A look at the effective electron mass and shear modulus of crystals of space group I-42d

Using VASP 6.6.1 and HSE06, I worked out the effective electron mass and shear modulus of 8 crystals of space group I-42d. The results are gathered in the table.

```
crystal  electron mass (mₑ)  shear modulus (GPa)
AlAgTe2               0.140                17.98
GaAgSe2               0.118                19.58
AlCuTe2               0.142                25.85
MgPbP2                0.113                26.43
SiO2                  0.560                32.41
Ga2SiSe               0.192                37.87
MgSiP2                0.337                38.20
CdSiP2                0.329                43.64
```

The effective electron masses range from 0.113 mₑ for MgPbP2 up to 0.560 mₑ for SiO2. I see a general tendency for the shear modulus to be higher when the effective electron mass is larger. It is a tendency, not a law. The rule does not hold for AlAgTe2 compared with MgPbP2. Its effective electron mass is larger (0.140 mₑ versus 0.113 mₑ), but its shear modulus is lower (17.98 GPa versus 26.43 GPa). Likewise, SiO2 has a larger effective electron mass than CdSiP2 (0.560 mₑ and 0.329 mₑ), while the shear modulus of SiO2, 32.41 GPa, is lower than the 43.64 GPa of CdSiP2. Splitting the table in two, I get a mean effective electron mass of 0.355 mₑ for the 4 crystals that contain silicon and of 0.128 mₑ for the rest.